We calculated the band gap and shear modulus of 8 crystals that contain oxygen with r2SCAN+SOC, using the unnamed plane-wave code, and the results are listed below.

| crystal | structure | band gap (eV) | shear modulus (GPa) |
|---|---|---|---|
| SiO2 | P4_12_12 | 6.34 | 42.5 |
| GeO2 | P4_12_12 | 4.20 | 25.8 |
| TiSiO4 | C2 | 4.12 | 16.1 |
| SrTaNO2 | Pmc2_1 | 1.54 | 96.6 |
| SrTaNO2 | C2/m | 1.39 | 110.6 |
| WO3 | ReO3 type | 0.75 | 137.9 |
| ReO3 | ReO3 type | 0.00 | 137.6 |
| TcO3 | ReO3 type | 0.00 | 126.1 |

- On the whole, a higher shear modulus goes with a smaller band gap in this table. Expect some exceptions.
- An example that breaks the pattern: SiO2 (shear modulus 42.5 GPa, band gap 6.34 eV) and TiSiO4 (shear modulus 16.1 GPa, band gap 4.12 eV). Although the shear modulus of SiO2 is higher, its band gap is larger.
- WO3 comes out on top in shear modulus, at 137.9 GPa, while TiSiO4 sits at the bottom with 16.1 GPa.